The following 15 crystals of two elements were calculated with r2SCAN+rVV10 in the unnamed plane-wave code. The table gives their mean nearest-neighbour distance, density and minimum direct gap. The mean atomic mass is not a calculated result but follows directly from the formula.

| crystal | mean nearest-neighbour distance (Å) | density (g/cm³) | minimum direct gap (eV) | mean atomic mass (u) |
|---|---|---|---|---|
| PbSe (rock salt) | 3.07 | 8.21 | 0.565 | 143.09 |
| PbBr2 (R-3m) | 3.04 | 5.78 | 2.911 | 122.34 |
| CsF (rock salt) | 2.97 | 4.79 | 6.086 | 75.95 |
| PbSe (P4/nmm) | 2.97 | 8.38 | 0.904 | 143.09 |
| MoTe2 (R3m) | 2.72 | 7.53 | 1.152 | 117.05 |
| ZnTe (P6_422) | 2.68 | 6.29 | 1.065 | 96.49 |
| InSe (P-6m2) | 2.64 | 5.47 | 0.801 | 96.90 |
| MoSe2 (P-6m2) | 2.53 | 6.60 | 1.510 | 84.63 |
| RuP2 (Pnnm) | 2.27 | 6.23 | 1.135 | 54.34 |
| Y2O3 (Pbcn) | 2.23 | 5.36 | 4.875 | 45.16 |
| NiO2 (P6_3mc) | 1.86 | 5.21 | 1.520 | 30.23 |
| SiO2 (CdI2 type) | 1.79 | 3.56 | 7.488 | 20.03 |
| Si3N4 (I-43d) | 1.74 | 3.50 | 4.888 | 20.04 |
| Se2C (Cmce) | 1.69 | 3.33 | 2.260 | 56.65 |
| CO2 (Pbcn) | 1.16 | 1.77 | 7.263 | 14.67 |

- The minimum direct gap ranges from 0.565 eV for PbSe (rock salt) to 7.488 eV for SiO2.
- In general, a higher density goes with a smaller minimum direct gap in this table.
- One exception is MoTe2 compared with InSe. Its density of 7.53 g/cm³ exceeds the 5.47 g/cm³ of InSe, while its minimum direct gap of 1.152 eV is larger than the 0.801 eV of InSe.
- Crystals that contain oxygen, 4 in total, average 5.287 eV in minimum direct gap, compared with 2.116 eV for the remaining ones.